This table reports calculated density, band gap and volume per atom for 16 crystals of three elements. The calculations used MS2 in VASP 6.6.1. Mean atomic masses were determined from the formulas and are not computed results.

| crystal | structure | density (g/cm³) | band gap (eV) | volume per atom (Å³) | mean atomic mass (u) |
|---|---|---|---|---|---|
| TaNb3Bi4 | Pmm2 | 11.997 | 0.0 | 22.42 | 161.95 |
| BiSeBr | Pnma | 6.488 | 1.8 | 31.38 | 122.62 |
| GeSn2Te3 | P-3m1 | 6.596 | 0.0 | 29.07 | 115.47 |
| HfWN2 | P-6 | 14.261 | 0.0 | 11.36 | 97.59 |
| Mg2TlCd | F-43m | 6.614 | 0.0 | 22.93 | 91.35 |
| KMgBi | P4/nmm | 4.474 | 0.5 | 33.70 | 90.79 |
| Cd2SeS | P6_3mc | 5.161 | 1.1 | 27.02 | 83.96 |
| Ta2Nb3N5 | R-3m | 11.117 | 0.0 | 10.61 | 71.07 |
| CsCdCl3 | cubic perovskite | 3.998 | 2.2 | 29.21 | 70.33 |
| SnPbF4 | P4/mmm | 6.794 | 3.2 | 16.37 | 66.98 |
| Zr2SN | P4/mmm | 6.385 | 0.0 | 14.86 | 57.13 |
| Ta2MoO8 | Cmm2 | 6.388 | 1.5 | 13.84 | 53.26 |
| SrAs2O6 | P-31m | 4.869 | 3.9 | 12.64 | 37.05 |
| ScAlP2 | P3m1 | 2.380 | 1.9 | 23.36 | 33.47 |
| NaNbO3 | cubic perovskite | 4.296 | 1.8 | 12.67 | 32.78 |
| MgSiO3 | R-3 | 3.809 | 6.7 | 8.75 | 20.08 |

Across the table, band gap and mean atomic mass tend to run in opposite directions: crystals with a larger band gap mostly have a lower mean atomic mass. Comparing BiSeBr with Zr2SN gives a counterexample. The band gap of BiSeBr (1.8 eV) exceeds that of Zr2SN (0.0 eV), while the mean atomic mass of BiSeBr (122.62 u) is higher than that of Zr2SN (57.13 u). SnPbF4 and NaNbO3 do not follow the tendency either. The band gap of SnPbF4 (3.2 eV) is larger than that of NaNbO3 (1.8 eV), and the mean atomic mass of SnPbF4 (66.98 u) is nevertheless higher than that of NaNbO3 (32.78 u). Averaged over the 4 crystals that contain oxygen, the band gap is 3.5 eV. For the remaining crystals, the mean is 0.9 eV.